Using VASP 6.6.1 with HSE06, formation energy and band gap were computed for 11 crystals of three elements, and these values make up the table below.

| crystal | structure | formation energy (eV/atom) | band gap (eV) |
|---|---|---|---|
| LiAlS2 | I-42d | −1.41 | 4.602 |
| BaLi2O2 | I4_1/amd | −2.02 | 4.257 |
| SnSiO4 | P321 | −2.14 | 4.104 |
| Bi2SeO6 | Ccce | −0.99 | 3.582 |
| CsIBr2 | R-3m | −1.12 | 3.048 |
| Mg2CdSe3 | Cc | −1.20 | 2.852 |
| Zn3HgSe4 | Cm | −0.71 | 1.490 |
| Cd6SeS5 | P-62m | −0.56 | 1.468 |
| AlTlSe2 | I4/mcm | −0.86 | 1.100 |
| Ga8Sb7P | P3m1 | −0.25 | 0.447 |
| Cd3SnO | Pm-3m | −0.12 | 0.000 |

Next, set band gap against formation energy. On the whole, the crystals with a larger band gap are those with a lower formation energy. Against the tendency, LiAlS2 combines a larger band gap than SnSiO4 (4.602 eV against 4.104 eV) with a formation energy that is higher (−1.41 eV/atom against −2.14 eV/atom).